Here are 7 point defects in crystals that contain nitrogen, each with its distance to the site's neighbours, maximum atomic spin moment and maximum gap near the Fermi level as calculated using PBE+D3(BJ) in VASP.

```
crystal  crystal structure                     defect  mean distance to neighbours (Å)  max. spin moment of an atom (μB)  max. gap near the Fermi level (eV)
LiH2N             P4_2/ncm                   6.25% Mn                            2.310                              3.50                                1.19
AsPN2F4                 Cm  C-doped, cell of 24 atoms                            1.783                              0.38                                2.07
Al3NO3                R-3m  C-doped, cell of 28 atoms                            1.961                              0.36                                2.34
Si3N4               P6_3/m                    6.25% C                            1.812                              0.36                                2.60
AlBN2                   Cm                   11.1% Zn                            1.956                              0.20                                2.96
ZrNCl                 R-3m  S-doped, cell of 24 atoms                            2.849                              0.19                                1.66
SrSnNCl                R3m                   14.3% Tl                            2.876                              0.10                                1.07
```

Of all the crystals here, SrSnNCl with 14.3% Tl has the largest distance to the site's neighbours, at 2.876 Å, and C-doped AsPN2F4 the smallest distance to the site's neighbours, at 1.783 Å. A larger maximum gap near the Fermi level tends to go with a smaller distance to the site's neighbours in this table. The trend is not without exceptions. The maximum gap near the Fermi level of AlBN2 with 11.1% Zn is larger than that of C-doped AsPN2F4, 2.96 eV compared with 2.07 eV, but the distance to the site's neighbours of AlBN2 with 11.1% Zn is larger: 1.956 Å against 1.783 Å.